The table lists the density, density of states near the Fermi level and formation energy of 16 crystals that contain indium, calculated with LDA in CP2K. Unlike the other columns, the mean atomic mass is derived from the formula rather than calculated.

| crystal | structure | density (g/cm³) | DOS within 0.2 eV of the Fermi level (states/eV per atom) | formation energy (eV/atom) | mean atomic mass (u) |
|---|---|---|---|---|---|
| InBP2 | P3m1 | 4.47 | 0.141 | 0.1363 | 46.9 |
| InBP2 | P-4m2 | 4.51 | 0.083 | 0.0176 | 46.9 |
| InBAsP | P3m1 | 5.14 | 0.079 | 0.1457 | 57.9 |
| In2BSb2P | I-4m2 | 5.72 | 0.069 | 0.1948 | 85.8 |
| Ga3In2Sb5 | R3m | 5.77 | 0.033 | −0.1156 | 104.8 |
| Ga3InBSb5 | R3m | 5.84 | 0.057 | 0.0907 | 94.4 |
| In4Sb3N | P-4m2 | 6.21 | 0.214 | 0.0881 | 104.8 |
| Ga3InAsN3 | P3m1 | 6.26 | 0.120 | −0.3006 | 55.1 |
| In2AsN | R3m | 6.33 | 0.182 | 0.0309 | 79.6 |
| AlInO3 | cubic perovskite | 6.53 | 0.256 | −2.1469 | 38.0 |
| GaInSbN | Pmm2 | 6.54 | 0.284 | −0.0175 | 80.1 |
| Ga2InBi2P | I-4m2 | 6.86 | 0.123 | −0.0080 | 117.2 |
| InAs | rock salt | 7.10 | 0.554 | −0.0750 | 94.9 |
| InCuO2 | P4mm | 7.59 | 0.271 | −0.9082 | 52.6 |
| InN | WC type | 8.31 | 0.196 | 0.3525 | 64.4 |
| InBi | Immm | 9.48 | 0.421 | 0.0067 | 161.9 |

Values of the density of states near the Fermi level lie between 0.033 states/eV per atom, for Ga3In2Sb5, and 0.554 states/eV per atom, for InAs. Crystals with a higher density tend to have a higher density of states near the Fermi level as well. Compared with InBP2 (P3m1), Ga3InBSb5 has a higher density (5.84 g/cm³ against 4.47 g/cm³) but a lower density of states near the Fermi level (0.057 states/eV per atom against 0.141 states/eV per atom), contrary to the trend. A second exception is found for Ga2InBi2P and In4Sb3N. Ga2InBi2P has the higher density of the two (6.86 g/cm³ against 6.21 g/cm³), yet its density of states near the Fermi level is lower than that of In4Sb3N (0.123 states/eV per atom against 0.214 states/eV per atom).